# Copper interstitials in crystals that contain sulfur: maximum gap near the Fermi level, maximum shift of a host atom and defect formation energy

This table contains calculated values of maximum gap near the Fermi level, maximum shift of a host atom and defect formation energy for 13 copper interstitials in crystals that contain sulfur. All calculations were done in VASP 6.6.1 using PBEsol.

```
crystal    crystal structure                                                                    defect  max. gap near the Fermi level (eV)  max. shift of a host atom (Å)  defect formation energy (eV)
NaYS2                   R-3m                                         Cu interstitial, cell of 29 atoms                                1.80                          0.352                           1.8
ZnS                   P6_3mc                                         Cu interstitial, cell of 33 atoms                                1.69                          0.165                           2.9
LiYS2                   R-3m                                         Cu interstitial, cell of 29 atoms                                1.56                          0.358                           1.3
AlCuS2                 I-42d                                         Cu interstitial, cell of 33 atoms                                1.29                          0.285                           2.8
YTlS2                   R-3m                                         Cu interstitial, cell of 29 atoms                                1.29                          0.598                           1.7
BeCdSeS                 Pmm2                                         Cu interstitial, cell of 33 atoms                                1.21                          0.463                           2.6
Zn2CdSeS2              I-4m2                                         Cu interstitial, cell of 31 atoms                                1.02                          0.104                           2.3
MgZnCd4S6               P3m1                                         Cu interstitial, cell of 37 atoms                                0.96                          0.133                           2.1
SnS2                   Fd-3m                                         Cu interstitial, cell of 25 atoms                                0.62                          0.045                          −0.4
Cd2SeS                  P3m1                                         Cu interstitial, cell of 37 atoms                                0.45                          0.477                           1.7
In2S3                   R-3c                                         Cu interstitial, cell of 31 atoms                                0.36                          0.292                           1.1
InTlS2                  R-3m                                         Cu interstitial, cell of 29 atoms                                0.30                          0.708                           1.1
PtS                 P4_2/mmc  Cu interstitial, −1% biaxial strain in the (001) plane, cell of 33 atoms                                0.23                          0.204                           1.5
```

The Cu interstitial in InTlS2 has the largest maximum shift of a host atom (0.708 Å) and the Cu interstitial in SnS2 the smallest (0.045 Å). Comparing the defect formation energy with the maximum shift of a host atom for these crystals gives no clear relation. The defect energies refer to neutral defects, with atoms exchanged with the pure elements.